## Computed density and effective electron mass of crystals of two elements

The following 10 crystals of two elements were calculated with LDA in VASP 6.6.1, and the table reports their density and effective electron mass.

```
crystal  structure  density (g/cm³)  electron mass (mₑ)
SnO2         Fd-3m             2.95                 0.3
Li2O         Pn-3m             1.46                 0.6
BN           P-6m2             2.39                 0.8
PdAs2         C2/c             7.50                 0.2
Ga2O3         C2/m             6.05                 0.2
CaCl2     fluorite             2.65                 0.7
SiO2        P6_222             2.44                 0.5
Na3Sb        Fm-3m             3.23                 0.1
Nb2O5         C2/m             4.51                 0.5
Si7Ge          R3m             2.78                 0.3
```

The largest effective electron mass in the table belongs to BN (0.8 mₑ), and the smallest to Na3Sb (0.1 mₑ). A larger effective electron mass usually goes with a lower density in this table. The trend does not hold for Nb2O5 and SnO2. Although the effective electron mass of Nb2O5 is larger (0.5 mₑ compared with 0.3 mₑ), its density of 4.51 g/cm³ is higher than the 2.95 g/cm³ of SnO2.